The table lists the band gap and electron affinity of 8 sheets that contain chlorine, calculated with PBE in GPAW 26.7.0. Structure relaxation was done separately, with PBEsol, before these calculations.

| crystal | band gap (eV) | electron affinity (eV) |
|---|---|---|
| MgZnCl4 | 4.938 | 2.9 |
| MgCdCl4 | 4.390 | 3.5 |
| MnCdCl4 | 1.945 | 4.3 |
| MgHgCl4 | 2.978 | 4.6 |
| KBiCl4 | 2.703 | 4.7 |
| NaBiCl4 | 2.847 | 4.7 |
| NaNbCl6 | 2.359 | 5.3 |
| ZrSnN2Cl2 | 1.419 | 5.6 |

Crystals with a larger band gap tend to have a smaller electron affinity. NaBiCl4 and MnCdCl4 do not follow this: NaBiCl4 has the larger band gap (2.847 eV against 1.945 eV), but its electron affinity is larger (4.7 eV against 4.3 eV). MgZnCl4 has the largest band gap in the table (4.938 eV), and ZrSnN2Cl2 has the smallest band gap (1.419 eV). The mean band gap is 4.102 eV for the 3 crystals that contain magnesium and 2.255 eV for all others.